I calculated the formation energy and band gap of 12 crystals of space group R3m that contain lead with PBE, using Quantum ESPRESSO 7.5, and collect the results in the table below.

```
crystal,formation energy (eV/atom),band gap (eV)
Pb5Te4S,-0.2803,0.56
PbSb2P2I2,0.0911,0.00
Ge2Sn3Pb9,0.2194,0.00
SiSn2Pb7,0.2732,0.00
SiSn5Pb4,0.1857,0.00
Si4Ge5Pb,0.1388,0.00
Sn2Pb5Se2S5,-0.5196,0.16
GePb2C,0.9855,0.00
SnPbTeS,-0.3966,0.28
SrTiSnPbO6,-2.2331,2.85
Si3Sn2Pb3,0.3344,0.00
HgPbTeSe,-0.2190,0.00
```

Of the crystals in the table, GePb2C has the highest formation energy, 0.9855 eV/atom, and SrTiSnPbO6 has the lowest, -2.2331 eV/atom. The band gap and the formation energy broadly run against each other in this table. A larger band gap usually comes with a lower formation energy. An exception is Pb5Te4S: its band gap of 0.56 eV is larger than that of Sn2Pb5Se2S5 (0.16 eV), but its formation energy is higher, -0.2803 eV/atom compared with -0.5196 eV/atom. Averaged over the 3 crystals that contain germanium, the formation energy is 0.4479 eV/atom. For the other crystals the mean is -0.3071 eV/atom.

Measured band gaps are usually larger than those calculated with PBE.